# Calculated change in volume per atom, distance to the site's neighbours and maximum atomic spin moment of point defects in crystals that contain oxygen

What follows is a table of 7 point defects in crystals that contain oxygen together with their change in volume per atom, distance to the site's neighbours and maximum atomic spin moment, each value calculated with PBEsol in the unnamed code.

\begin{tabular}{lrrrrr}
\hline
crystal & crystal structure & defect & change in volume (\%) & mean distance to neighbours (Å) & max. spin moment of an atom (μB) \\
\hline
ZrHfO4 & I-4m2 & 20\% Y & 1.98 & 2.2220 & 0.113 \\
KZn2BBr2O3 & R32 & Sb-doped, cell of 63 atoms & 1.75 & 2.2420 & 0.204 \\
TiO2 & I4\_1/amd & As-doped, cell of 30 atoms & 5.57 & 2.4343 & 0.341 \\
Mg2SiO4 & P-3m1 & 6.25\% N & 0.89 & 1.7378 & 0.491 \\
YTaO4 & C2/c & 25\% Mo & -0.17 & 1.8764 & 0.507 \\
ZnNi3O4 & R-3m & Li-doped, cell of 32 atoms & -0.59 & 2.1507 & 1.322 \\
Zn3CoO4 & Pm & Mg-doped, cell of 32 atoms & 0.07 & 1.9701 & 2.212 \\
\hline
\end{tabular}

For most pairs of crystals in the table, the one whose maximum atomic spin moment is larger has the smaller change in volume per atom. Not every pair fits the tendency. The maximum atomic spin moment of As-doped TiO2 (0.341 μB) is larger than that of ZrHfO4 with 20% Y (0.113 μB), but the change in volume per atom of As-doped TiO2, 5.57 %, is larger than the 1.98 % found for ZrHfO4 with 20% Y. If the crystals that contain zinc are taken separately, their 3 values of maximum atomic spin moment average 1.246 μB, whereas the others average 0.363 μB.